**Calculated minimum direct gaps across crystals with the wurtzite structure**

For 14 crystals with the wurtzite structure, the minimum direct gaps listed here were calculated with LDA, using GPAW. Prior to the calculations, r2SCAN was used to relax the crystal structures. As for the mean atomic mass, it follows from the formula and involves no calculation.

<table>
<tr><th>crystal</th><th>mean atomic mass (u)</th><th>minimum direct gap (eV)</th></tr>
<tr><td>CdTe</td><td>120.00</td><td>0.5</td></tr>
<tr><td>ZnTe</td><td>96.49</td><td>1.0</td></tr>
<tr><td>MgTe</td><td>75.95</td><td>2.1</td></tr>
<tr><td>AlSb</td><td>74.37</td><td>0.9</td></tr>
<tr><td>SiGe</td><td>50.36</td><td>0.4</td></tr>
<tr><td>GaP</td><td>50.35</td><td>1.3</td></tr>
<tr><td>ZnS</td><td>48.72</td><td>2.0</td></tr>
<tr><td>BeSe</td><td>43.99</td><td>3.9</td></tr>
<tr><td>GaN</td><td>41.87</td><td>2.0</td></tr>
<tr><td>ZnO</td><td>40.69</td><td>0.7</td></tr>
<tr><td>AlP</td><td>28.98</td><td>2.3</td></tr>
<tr><td>MgS</td><td>28.18</td><td>3.2</td></tr>
<tr><td>MgO</td><td>20.15</td><td>3.4</td></tr>
<tr><td>SiC</td><td>20.05</td><td>3.9</td></tr>
</table>

Where the minimum direct gap is larger, the mean atomic mass is usually lower. For MgTe, the minimum direct gap of 2.1 eV exceeds the 0.7 eV of ZnO, yet its mean atomic mass is higher, 75.95 u against 40.69 u, contrary to the trend. On average, the minimum direct gap is 2.9 eV for the 3 crystals that contain magnesium, against 1.7 eV for the rest.